For 10 crystals that contain oxygen, we calculated the formation energy, effective hole mass, band gap and mean nearest-neighbour distance with PBE+D3, using SIESTA 5.4.2. The results are collected in the table.

| crystal | structure | formation energy (eV/atom) | hole mass (mₑ) | band gap (eV) | mean nearest-neighbour distance (Å) |
|---|---|---|---|---|---|
| CdSnO2 | P4mm | -1.12 | 0.759 | 0.75 | 2.241 |
| Ag3BiO3 | R3c | -0.41 | 1.238 | 1.46 | 2.157 |
| Ag3SbO3 | R3c | -0.50 | 1.243 | 1.82 | 2.113 |
| MgZn2CdO4 | I4/mmm | -1.67 | 0.700 | 0.37 | 2.106 |
| SiGeAs2O | P2_1 | -0.52 | 0.439 | 0.60 | 2.011 |
| Lu2AlGaO6 | R3 | -3.03 | 2.342 | 4.12 | 1.982 |
| Al2In2SiO8 | C2/m | -2.34 | 2.470 | 1.80 | 1.882 |
| ZnCdSiO4 | Imma | -1.83 | 1.078 | 1.50 | 1.831 |
| MgZn2CdSi2O8 | C2/m | -2.11 | 1.127 | 2.15 | 1.818 |
| LiNO3 | R3m | -1.09 | 1.937 | 2.21 | 1.454 |

With 4.12 eV, the band gap of Lu2AlGaO6 is the largest in this table. The band gap of MgZn2CdO4, 0.37 eV, is the smallest. In most cases, the crystals whose band gap is larger are also those whose effective hole mass is larger. One exception is MgZn2CdSi2O8, whose band gap of 2.15 eV is larger than the 1.80 eV of Al2In2SiO8, whilst its effective hole mass, 1.127 mₑ, is smaller than 2.470 mₑ. Compare Ag3SbO3 and Al2In2SiO8. Their band gap is almost equal, at 1.82 eV and 1.80 eV, while the effective hole mass is 1.243 mₑ for Ag3SbO3 and 2.470 mₑ for Al2In2SiO8. Band gaps calculated with PBE+D3 are usually smaller than measured ones.